The table lists the surface energy and mean nearest-neighbour distance of 7 films with (110) faces that contain antimony, calculated with r2SCAN in VASP.

```
crystal,crystal structure,film,surface energy (J/m²),mean nearest-neighbour distance (Å)
ZnSnSb2(110),I-42d,4.5 Å,0.459,2.67
GaSb(110),zinc blende,6.5 Å,0.592,2.65
AlSb(110),zinc blende,17.6 Å,0.655,2.67
ScNiSb(110),half-Heusler,10.7 Å,1.512,2.55
TiCoSb(110),half-Heusler,10.4 Å,1.919,2.44
NbFeSb(110),half-Heusler,8.3 Å,2.097,2.43
TaFeSb(110),half-Heusler,6.2 Å,2.230,2.48
```

Broadly, a higher surface energy goes with a smaller mean nearest-neighbour distance in this set. Compare AlSb(110) and GaSb(110): AlSb(110) has the higher surface energy, 0.655 J/m² against 0.592 J/m², yet its mean nearest-neighbour distance of 2.67 Å is larger than the 2.65 Å found for GaSb(110).